## Defect formation energy and outward shift of the neighbours of point defects in crystals that contain oxygen from calculation

In a series of MACE 0.3.16 calculations with MACE-MPA-0+D3(BJ), the defect formation energy and outward shift of the neighbours were determined for 14 point defects in crystals that contain oxygen, and the table summarizes the outcome.

\begin{tabular}{lrrrr}
\hline
crystal & crystal structure & defect & defect formation energy (eV) & mean outward shift of neighbours (Å) \\
\hline
ZrTiO4 & I4\_1/a & Zr vacancy, cell of 23 atoms & 15.700 & 0.26 \\
InGaZnO4 & R3m & In vacancy, cell of 27 atoms & 8.249 & 0.26 \\
ZnIn4CdO8 & F-43m & In vacancy, cell of 27 atoms & 8.192 & 0.16 \\
HfO2 & P2\_1/c & O vacancy (4-fold site), cell of 23 atoms & 6.752 & 0.05 \\
ZrSO & P4/nmm & Zr vacancy, cell of 47 atoms & 6.189 & 0.14 \\
Ba2NbAlO6 & P4/mmm & O vacancy (next to 2 Nb), cell of 29 atoms & 5.483 & 0.06 \\
GeO2 & P4\_2/mnm & Ge vacancy, cell of 23 atoms & 5.476 & 0.05 \\
SbPO4 & P2\_1/m & O vacancy (site 3 of 3), cell of 23 atoms & 4.592 & -0.24 \\
ZnCdSn2O6 & R3 & Cd vacancy, cell of 39 atoms & 4.503 & 0.02 \\
SbOF & Pnma & O vacancy, cell of 23 atoms & 4.171 & -0.03 \\
Mg2SiGeO6 & R3 & Ge-on-Si antisite, cell of 40 atoms & 3.016 & 0.08 \\
Bi2SO2 & I4/mmm & S-on-Bi antisite, cell of 25 atoms & 2.280 & -0.20 \\
LaYAl2O6 & R32 & Y-on-La antisite, cell of 40 atoms & 0.226 & -0.10 \\
MgSn3O4 & I4mm & Mg-on-Sn antisite (site 2 of 2), cell of 32 atoms & -1.805 & 0.04 \\
\hline
\end{tabular}

As a rule, though not without exceptions, the crystals with a larger outward shift of the neighbours are also those with a higher defect formation energy. An exception to the trend appears when the Mg-on-Sn antisite in MgSn3O4 is compared with the O vacancy in SbPO4. The outward shift of the neighbours of the Mg-on-Sn antisite in MgSn3O4, 0.04 Å, is larger than that of the O vacancy in SbPO4, −0.24 Å, and still its defect formation energy is lower, −1.805 eV against 4.592 eV. The same kind of deviation also occurs for the Ge-on-Si antisite in Mg2SiGeO6 relative to the O vacancy in HfO2, where a larger outward shift of the neighbours (0.08 Å versus 0.05 Å) is accompanied by a defect formation energy that is lower (3.016 eV versus 6.752 eV). If only the 3 crystals that contain zinc are considered, the average outward shift of the neighbours is 0.15 Å, whereas the other crystals give an average of 0.01 Å.

Each defect is taken as neutral, and its energy is counted for atoms exchanged with the pure elements.